**Calculated values for sheets that contain hafnium: electron affinity and mean nearest-neighbour distance**

For 10 sheets that contain hafnium, the electron affinity and mean nearest-neighbour distance were computed with GPAW using r2SCAN+D3(BJ). The values are collected in the table below.

| crystal | form | electron affinity (eV) | mean nearest-neighbour distance (Å) |
|---|---|---|---|
| ZrHfS4 | 2 layers | 5.26 | 2.5456 |
| HfSnS4 | single layer | 6.20 | 2.5467 |
| Zr2Hf3S10 | single layer | 5.20 | 2.5475 |
| Hf3SeS5 | single layer | 5.04 | 2.5565 |
| Hf2SeS3 | 2 layers | 5.11 | 2.5601 |
| HfSeS | turned 180°, Se over Hf | 4.97 | 2.5848 |
| Hf2Se3S | 2 layers | 5.06 | 2.6039 |
| Hf3Te2Se2S2 | single layer | 4.93 | 2.6353 |
| HfSe2 | 2 layers | 4.98 | 2.6685 |
| HfTeSe | 2 layers | 4.80 | 2.7395 |

The largest electron affinity in the table, 6.20 eV, belongs to HfSnS4, whereas HfTeSe has the smallest, 4.80 eV. The table shows a general tendency for the electron affinity to decrease with increasing mean nearest-neighbour distance, even if individual crystals depart from it.

Counter to this trend, the mean nearest-neighbour distance of HfSnS4 (2.5467 Å) is larger than that of ZrHfS4 (2.5456 Å), and yet the electron affinity of HfSnS4 (6.20 eV) is larger than that of ZrHfS4 (5.26 eV). Of the crystals listed, 7 contain selenium. Their mean electron affinity is 4.98 eV, against 5.55 eV for the remainder.